Calculations with WC in SIESTA 5.4.2 gave the density of states near the Fermi level and mean nearest-neighbour distance of 6 crystals that contain oxygen, which are collected in this table. No calculation was needed for the mean atomic mass, which followed from the formula.

| crystal | DOS within 0.2 eV of the Fermi level (states/eV per atom) | mean atomic mass (u) | mean nearest-neighbour distance (Å) |
|---|---|---|---|
| LaTiO3 (cubic perovskite) | 0.39 | 47 | 2.121 |
| Au2PtSnO4 (P-3m1) | 0.34 | 96 | 2.097 |
| GaAg3O3 (R32) | 0.62 | 63 | 1.963 |
| BaMoO3 (cubic perovskite) | 0.37 | 56 | 2.179 |
| LiInO (P4/mmm) | 0.16 | 46 | 2.164 |
| Ba2PdO3 (Immm) | 0.16 | 72 | 2.245 |

Crystals with a higher density of states near the Fermi level mostly had a smaller mean nearest-neighbour distance. LaTiO3 and Au2PtSnO4 went against this. With a density of states near the Fermi level of 0.39 states/eV per atom, LaTiO3 exceeded Au2PtSnO4, at 0.34 states/eV per atom, yet the mean nearest-neighbour distance of LaTiO3 was 2.121 Å and thus larger than the 2.097 Å of Au2PtSnO4.